Surface energy and mean nearest-neighbour distance of films that contain calcium

The table below lists surface energy and mean nearest-neighbour distance for 9 films that contain calcium, all calculated with SevenNet-0 in SevenNet.

<table>
<tr><th>crystal</th><th>crystal structure</th><th>film</th><th>surface energy (J/m²)</th><th>mean nearest-neighbour distance (Å)</th></tr>
<tr><td>CaI2(001)</td><td>Pnnm</td><td>6.8 Å</td><td>0.3</td><td>3.0459</td></tr>
<tr><td>CaSe(001)</td><td>rock salt</td><td>11.8 Å</td><td>0.3</td><td>2.9437</td></tr>
<tr><td>Ca3AsN(001)</td><td>Pnma</td><td>10.0 Å</td><td>0.6</td><td>2.4859</td></tr>
<tr><td>CaClF(11-20)</td><td>P6_3/mmc</td><td>7.8 Å</td><td>0.5</td><td>2.4331</td></tr>
<tr><td>Ca2PbO4(010)</td><td>Pbam</td><td>9.7 Å</td><td>1.0</td><td>2.2177</td></tr>
<tr><td>SrCa4O5(010)</td><td>C2/m</td><td>3.4 Å</td><td>1.0</td><td>2.1743</td></tr>
<tr><td>CaSc2CO2(100)</td><td>I4/mmm</td><td>3.9 Å</td><td>0.7</td><td>2.1195</td></tr>
<tr><td>CaHfO2F2(11-20)</td><td>R3m</td><td>5.5 Å</td><td>0.6</td><td>2.0622</td></tr>
<tr><td>CaLaAlO4(100)</td><td>I4mm</td><td>7.5 Å</td><td>1.1</td><td>2.0212</td></tr>
</table>

- The 5 crystals that contain oxygen have a mean surface energy of 0.9 J/m². The others average 0.4 J/m².
- In most cases, a crystal whose mean nearest-neighbour distance is larger has a lower surface energy.
- Compared with CaHfO2F2(11-20), Ca2PbO4(010) has a larger mean nearest-neighbour distance, 2.2177 Å against 2.0622 Å. Even so, its surface energy of 1.0 J/m² is higher than that of CaHfO2F2(11-20), 0.6 J/m².